We consider 7 crystals with the zinc-blende structure. Their density and lattice parameter a were computed in VASP 6.6.1 at the PBEsol+D4 level and are listed below.

```
crystal  density (g/cm³)  a (Å)
NiSb                 6.8   5.60
GaP                  4.2   5.40
GaSb                 5.7   6.06
GaGe                 5.2   5.66
MnS                  5.0   4.89
GaF                  3.4   5.55
AuW                 13.5   5.72
```

At the top of the range lies AuW, with a density of 13.5 g/cm³. At the bottom lies GaF, with 3.4 g/cm³. On the whole, the lattice parameter a is larger where the density is higher. This is a tendency, not a law. Not every pair follows this. MnS has a density of 5.0 g/cm³, and GaF one of 3.4 g/cm³. The lattice parameter a of MnS is smaller, however, at 4.89 Å compared with 5.55 Å. Of the crystals listed, 4 contain gallium. Their mean density is 4.6 g/cm³. The mean for the remainder is 8.4 g/cm³.